# Fermi velocity and lattice parameter a across a set of crystals of the CsCl type

This table covers 15 crystals of the CsCl type. For each crystal it gives Fermi velocity and lattice parameter a. The values come from PBE calculations run in SIESTA.

| crystal | mean Fermi velocity (×10⁵ m/s) | a (Å) |
|---|---|---|
| MnAl | 2.6 | 2.954 |
| TaCo | 2.9 | 3.082 |
| InNi | 7.2 | 3.141 |
| TiAl | 2.7 | 3.194 |
| TaW | 6.8 | 3.244 |
| TiAu | 2.5 | 3.258 |
| InIr | 3.1 | 3.259 |
| ScAl | 4.6 | 3.381 |
| NaS | 4.7 | 3.419 |
| LiMg | 9.3 | 3.430 |
| LuMg | 3.9 | 3.717 |
| GaTe | 8.1 | 3.750 |
| CaCd | 7.1 | 3.811 |
| InTe | 7.0 | 3.925 |
| SnPb | 12.2 | 3.957 |

The Fermi velocity and the lattice parameter a mostly rise together. Where the Fermi velocity is higher, the lattice parameter a is usually larger too. Compare InNi with LuMg. The Fermi velocity is 7.2 ×10⁵ m/s for InNi and 3.9 ×10⁵ m/s for LuMg, so it is higher for InNi. The lattice parameter a is 3.141 Å for InNi and 3.717 Å for LuMg, which is smaller for InNi. The mean Fermi velocity is 3.3 ×10⁵ m/s for the 3 crystals that contain aluminium and 6.2 ×10⁵ m/s for all others.